Listed below are electron–phonon coupling constant, basal-plane Drude plasma energy and density of states near the Fermi level of 10 crystals that contain silver. Every value was calculated with PBEsol using the unnamed code.

| crystal | structure | electron–phonon coupling λ | basal-plane Drude plasma energy (eV) | DOS within 0.2 eV of the Fermi level (states/eV per atom) |
|---|---|---|---|---|
| Ag2O | CdI2 type | 0.522 | 4.793 | 0.626 |
| Al4Ag | I4/mmm | 0.442 | 9.787 | 0.331 |
| AgRh2Ru | P3m1 | 0.478 | 6.450 | 1.341 |
| Ag3Sb | P-3m1 | 0.583 | 8.456 | 0.311 |
| InAg3 | I4/mmm | 0.297 | 8.662 | 0.291 |
| In2Ag | I4/mcm | 0.619 | 8.335 | 0.390 |
| TiGa2Ag | I-4m2 | 0.594 | 4.355 | 0.686 |
| Ag3Au | I4/mmm | 0.136 | 8.335 | 0.267 |
| In2Ag | P4/mmm | 0.452 | 7.631 | 0.326 |
| Al3NiAgIr | P4mm | 0.263 | 5.129 | 0.257 |

In most cases, the electron–phonon coupling constant is larger where the density of states near the Fermi level is higher. Against the trend, the electron–phonon coupling constant of AgRh2Ru (0.478) is smaller than that of In2Ag (I4/mcm) (0.619), even though the density of states near the Fermi level of AgRh2Ru is higher, 1.341 states/eV per atom against 0.390 states/eV per atom. Likewise, Al4Ag has a higher density of states near the Fermi level than Ag3Sb (0.331 states/eV per atom vs. 0.311 states/eV per atom), and still the electron–phonon coupling constant of Al4Ag, 0.442, is smaller than that of Ag3Sb, 0.583. The electron–phonon coupling constant is largest for In2Ag (I4/mcm) (0.619) and smallest for Ag3Au (0.136).